The formation energy and degree of spin polarisation near the Fermi level of 6 crystals of two elements in this table come from revPBE calculations in SIESTA.

| crystal | formation energy (eV/atom) | degree of spin polarisation (%) |
|---|---|---|
| ZrCu (CsCl type) | -0.088 | 9 |
| FeNi (P4/mmm) | -0.084 | 51 |
| Ni4N (Pm-3m) | 0.076 | 63 |
| NiPt (R-3m) | -0.068 | 71 |
| Co2Cu (P4/mmm) | 0.831 | 80 |
| FeNi (CsCl type) | 0.045 | 80 |

Crystals with a higher formation energy mostly have a higher degree of spin polarisation near the Fermi level as well. Ni4N does not fit this trend. Its formation energy is higher than that of NiPt (0.076 eV/atom against -0.068 eV/atom), yet its degree of spin polarisation near the Fermi level is lower (63 % against 71 %). Co2Cu has the highest formation energy in the table, 0.831 eV/atom, and ZrCu the lowest, -0.088 eV/atom.